# Calculated densities of states near the Fermi level for crystals that contain titanium

The table lists the densities of states near the Fermi level of 10 crystals that contain titanium, calculated with PBE in FLEUR. Structure relaxation was done separately, with PBEsol. No calculation enters the mean atomic mass, which follows from the formula. The calculations say nothing about whether all of these crystals can be made. Some have been described only on paper.

```
crystal              mean atomic mass (u)  DOS within 0.2 eV of the Fermi level (states/eV per atom)
YTiAl2O6 (P4/mmm)                   28.67                                                      0.252
ZrTi4N5 (R-3m)                      35.27                                                      0.404
Ti3NbN4 (Cmmm)                      36.57                                                      0.423
Ti3Al2MoN2 (P3m1)                   40.19                                                      0.434
TiMoN2 (R-3m)                       42.96                                                      0.535
YTi2N (P6_3/mmc)                    49.66                                                      1.088
Ti2SnPbS6 (P4/mmm)                  61.40                                                      0.292
TiGa3 (I4/mmm)                      64.26                                                      0.355
TiGe2 (Fddd)                        64.38                                                      0.356
Ti3Ir3Si2Ge (P-62m)                 94.34                                                      0.675
```

The density of states near the Fermi level is highest for YTi2N (1.088 states/eV per atom) and lowest for YTiAl2O6 (0.252 states/eV per atom). Density of states near the Fermi level and mean atomic mass show no clear relation in this table.